Summary of outward shift of the neighbours, gap between filled and empty levels and maximum shift of a host atom for point defects in crystals that contain tellurium

The table lists the outward shift of the neighbours, gap between filled and empty levels and maximum shift of a host atom of 12 point defects in crystals that contain tellurium, calculated with r2SCAN in the unnamed code.

```
crystal,crystal structure,defect,mean outward shift of neighbours (Å),gap between filled and empty levels (eV),max. shift of a host atom (Å)
Zn4TeSe2S,I-42m,"Se vacancy, cell of 31 atoms",-0.07,2.033,0.95
MgPbTeSe,R3m,"Te-on-Pb antisite, cell of 28 atoms",0.05,0.709,0.45
Pb6Te2Se3S,C2/m,"Se-on-Pb antisite (site 2 of 2), cell of 36 atoms",0.05,0.706,0.43
Cs2MnTe2,Ibam,"Te vacancy, cell of 29 atoms",-0.30,1.416,0.36
Cd2TeSe,P-4m2,"Cd vacancy, cell of 31 atoms",-0.21,0.000,0.33
ZnCdTe2,R3m,"Zn vacancy, cell of 27 atoms",-0.08,0.000,0.28
Ge4Te3S,Cm,"Ge-on-S antisite, cell of 32 atoms",-0.09,0.000,0.25
AgInTe2,I-42d,"Te-on-In antisite, cell of 32 atoms",0.20,0.000,0.24
ZnCd3Te2Se2,P3m1,"Cd-on-Se antisite (next to 1 Cd and 3 Zn), cell of 32 atoms",0.15,0.021,0.18
Zn2BeTeSe2,P3m1,"Zn vacancy (next to 4 Se), cell of 23 atoms",-0.07,0.000,0.12
Sn3PbTe4,Pm-3m,"Sn-on-Te antisite (next to 2 Pb and 4 Sn), cell of 32 atoms",-0.10,0.000,0.11
Hf2Te3S3,–,"Te-on-S antisite (site 1 of 3), sheet, cell of 32 atoms",-0.01,0.000,0.11
```

A general tendency is seen: as the maximum shift of a host atom becomes larger, the gap between filled and empty levels mostly becomes larger too. One departure from this is found for the Cd vacancy in Cd2TeSe compared with the Cd-on-Se antisite in ZnCd3Te2Se2. The maximum shift of a host atom is larger for the Cd vacancy in Cd2TeSe (0.33 Å against 0.18 Å), but the gap between filled and empty levels is smaller (0.000 eV against 0.021 eV).